## Crystals of space group P-4m2 that contain selenium: density and lattice parameter a

Listed here are 12 crystals of space group P-4m2 that contain selenium together with their density and lattice parameter a. The calculations used MACE-MPA-0+D3(BJ) as implemented in MACE. The column of mean atomic mass is taken from the formulas alone.

```
crystal   density (g/cm³)   a (Å)  mean atomic mass (u)
Hg2TeSe               7.8  4.5309                151.94
Hf3TiSe8              7.5  4.5135                101.26
InAuSe2               7.1  4.2538                117.43
ZrHfSe4               7.0  4.5816                 97.60
Zr3HfSe8              6.5  4.5879                 90.33
InCuSe2               5.7  4.0995                 84.08
Cd2TeSe               5.6  4.4772                107.85
Zn2TeSe               5.5  4.1758                 84.33
LiInSe2               4.6  4.1435                 69.93
MgCdSe2               4.5  4.2741                 73.66
MgZnSe2               4.2  4.0958                 61.91
Mg2SeS                2.7  4.0915                 39.91
```

- On the whole, density follows lattice parameter a: where the lattice parameter a is larger, the density tends to be higher.
- Compare MgCdSe2 with InCuSe2. MgCdSe2 has the larger lattice parameter a, 4.2741 Å against 4.0995 Å, and still its density of 4.5 g/cm³ is lower than the 5.7 g/cm³ of InCuSe2.
- Zr3HfSe8 and Hf3TiSe8 are another exception. Zr3HfSe8 has the larger lattice parameter a (4.5879 Å against 4.5135 Å), yet its density is lower, at 6.5 g/cm³ compared with 7.5 g/cm³.
- The series Zn2TeSe 4.1758 Å, Cd2TeSe 4.4772 Å, Hg2TeSe 4.5309 Å replaces one element by the next one down its group. The lattice parameter a grows at each step.